Volume per atom and maximum atomic spin moment for a set of crystals of three elements

We calculated the volume per atom and maximum atomic spin moment of 18 crystals of three elements with PBE+U, using VASP 6.6.1, and collected the results in the table below. The mean atomic mass in the table comes straight from the formula, not from the calculations.

```
crystal              volume per atom (Å³)  mean atomic mass (u)  max. spin moment of an atom (μB)
VAgF6 (P4_2nm)                       17.4                 34.10                               0.0
Ni3MoF12 (I4/mmm)                    15.2                 31.25                               1.9
Gd3Mn2C6 (P6_3/m)                    13.2                 59.43                               6.9
Ba3CrO5 (I4/mcm)                     17.8                 60.44                               1.9
Fe5IrO8 (C2)                         11.5                 42.82                               4.3
Gd2MgGe2 (P4/mbm)                    23.3                 96.81                               6.9
TlNi3F7 (Imma)                       13.2                 46.68                               1.9
SrEuP2 (P-62m)                       28.0                 75.38                               6.7
Mg2Mn3O5 (C2/m)                      10.7                 29.34                               4.6
EuMn4P12 (Im-3)                      14.9                 43.73                               6.7
Ba5Eu2Pd13 (P-3m1)                   22.5                118.70                               6.7
Ba2EuBr6 (P4_2/mnm)                  44.4                100.67                               6.7
EuAuSn2 (Cmcm)                       27.3                146.59                               6.8
Gd3Rh5B2 (P4/mbm)                    16.2                100.79                               6.9
Eu2Rh9B6 (P6/mmm)                    14.0                 76.17                               6.6
Y2FeO4 (Pbca)                        13.3                 42.52                               3.7
Gd5Ge2Sb2 (Cmce)                     27.2                130.56                               7.2
MgV7O12 (P1)                         10.8                 28.64                               1.9
```

There is a tendency for a larger volume per atom to come with a higher mean atomic mass, with some exceptions. For VAgF6 against Gd3Mn2C6 it works the other way: the larger volume per atom belongs to VAgF6 (17.4 Å³ against 13.2 Å³), but the mean atomic mass of VAgF6 is lower (34.10 u against 59.43 u). The same happens with Ni3MoF12 and TlNi3F7. The volume per atom of Ni3MoF12, at 15.2 Å³, is larger than the 13.2 Å³ of TlNi3F7, but the mean atomic mass of Ni3MoF12 is lower, at 31.25 u against 46.68 u. Among the 3 crystals that contain barium, the mean volume per atom comes to 28.2 Å³. The other crystals reach a mean of 17.1 Å³.